Calculations with UPET at the PET-MAD-S 1.6+D3(BJ) level have now been completed for 14 crystals of four elements, and the table gives their Debye temperature and elastic constant C33. The mean atomic mass is not a calculated result but follows from the formula.

| crystal | structure | mean atomic mass (u) | elastic Debye temperature (K) | C33 (GPa) |
|---|---|---|---|---|
| GaInAg2S4 | I-4 | 66.07 | 207 | 68 |
| AlGaInSb3 | P3m1 | 96.13 | 229 | 94 |
| Cu2HgSiS4 | I-42m | 60.50 | 287 | 94 |
| BaZnAsF | P4/nmm | 74.16 | 277 | 68 |
| Cs4RbCa2As3 | I4/mmm | 92.20 | 177 | 40 |
| Al2BP2N | P3m1 | 23.45 | 704 | 319 |
| Ba2ZrSnO6 | P4/mmm | 58.06 | 533 | 320 |
| ZnCdAsI | R3m | 94.90 | 160 | 45 |
| BeCdSeS | P3m1 | 58.11 | 282 | 164 |
| BaCd2SeC | P3m1 | 90.63 | 261 | 106 |
| ZnHgSeS | R3m | 94.25 | 199 | 114 |
| CdHgSeS | P3m1 | 106.01 | 167 | 84 |
| Zn3CdSeS3 | P3m1 | 60.46 | 285 | 134 |
| Lu2ScInN4 | I-4m2 | 70.72 | 545 | 345 |

Where the Debye temperature is higher, the mean atomic mass is usually lower. Against this trend, Lu2ScInN4 has a higher Debye temperature than BeCdSeS (545 K and 282 K), but its mean atomic mass of 70.72 u is higher than the 58.11 u of BeCdSeS.

Another exception concerns AlGaInSb3 and Cs4RbCa2As3. With 229 K against 177 K, AlGaInSb3 has the higher Debye temperature of the two, but its mean atomic mass (96.13 u) is higher than that of Cs4RbCa2As3 (92.20 u). Ranked by Debye temperature, Al2BP2N stands at the top with 704 K and ZnCdAsI at the bottom with 160 K.